Calculations with r2SCAN in the unnamed code supplied the surface energy, minimum direct gap, ionisation energy and electron affinity shown here for 6 films that contain indium.

```
crystal	crystal structure	film	surface energy (J/m²)	minimum direct gap (eV)	ionisation energy (eV)	electron affinity (eV)
YAlInN3(11-20)	P3m1	9.7 Å	1.6	0.831	3.856	3.0
GaInSb2(11-20)	R3m	8.9 Å	0.5	1.144	4.795	3.9
AlGaInP3(010)	Imm2	7.9 Å	0.9	1.917	5.598	4.1
In3AsP2(010)	Imm2	18.9 Å	0.7	1.011	5.244	4.2
GaIn3Te4(100)	I-42m	4.1 Å	0.2	0.891	5.180	4.3
InAgSe2(110)	I-42d	13.1 Å	0.3	1.175	5.833	4.7
```

In general, a higher ionisation energy goes with a larger electron affinity in this table. AlGaInP3(010) and GaIn3Te4(100) run against this tendency: AlGaInP3(010) has the higher ionisation energy of the two (5.598 eV against 5.180 eV), yet its electron affinity is smaller (4.1 eV against 4.3 eV). Among all entries, InAgSe2(110) shows the largest electron affinity (4.7 eV) and YAlInN3(11-20) the smallest (3.0 eV).